**Point defects in crystals that contain antimony: outward shift of the neighbours, density of states near the Fermi level and maximum shift of a host atom**

The table lists outward shift of the neighbours, density of states near the Fermi level and maximum shift of a host atom for 8 point defects in crystals that contain antimony. All values were calculated with PBEsol in VASP 6.6.1.

| crystal | crystal structure | defect | mean outward shift of neighbours (Å) | DOS within 0.4 eV of the Fermi level (states/eV per atom) | max. shift of a host atom (Å) |
|---|---|---|---|---|---|
| GaIn3Sb2As2 | Pm | In vacancy (site 2 of 3), cell of 31 atoms | -0.5 | 0.227 | 0.7 |
| Ga2InSbN2 | Imm2 | Sb vacancy, cell of 29 atoms | -0.1 | 0.135 | 0.3 |
| Co2Sb | P4/nmm | Sb vacancy, cell of 23 atoms | -0.1 | 1.389 | 0.2 |
| AlBSb2 | R3m | Al vacancy, cell of 27 atoms | -0.3 | 0.189 | 0.4 |
| GeSb2Te4 | R-3m | Te vacancy (next to 3 Ge and 3 Te), cell of 27 atoms | 0.0 | 0.522 | 0.1 |
| CdSnSb2 | R3m | Sb vacancy (next to 1 Cd and 3 Sn), cell of 27 atoms | -0.3 | 0.346 | 0.5 |
| Sb | R-3m | Sb vacancy, −2% biaxial strain in the (0001) plane, cell of 31 atoms | -0.1 | 0.357 | 0.4 |
| AlSb | – | Sb vacancy, sheet, cell of 35 atoms | -0.2 | 0.462 | 0.3 |

- The largest maximum shift of a host atom in the table is that of the In vacancy in GaIn3Sb2As2, 0.7 Å. The smallest is that of the Te vacancy in GeSb2Te4, 0.1 Å.
- The data show an inverse tendency. A larger outward shift of the neighbours generally comes with a smaller maximum shift of a host atom.
- The Sb vacancy in Sb and the Sb vacancy in AlSb are an example of an exception. Although the outward shift of the neighbours of the Sb vacancy in Sb is larger, at -0.1 Å against -0.2 Å, its maximum shift of a host atom is larger, at 0.4 Å against 0.3 Å.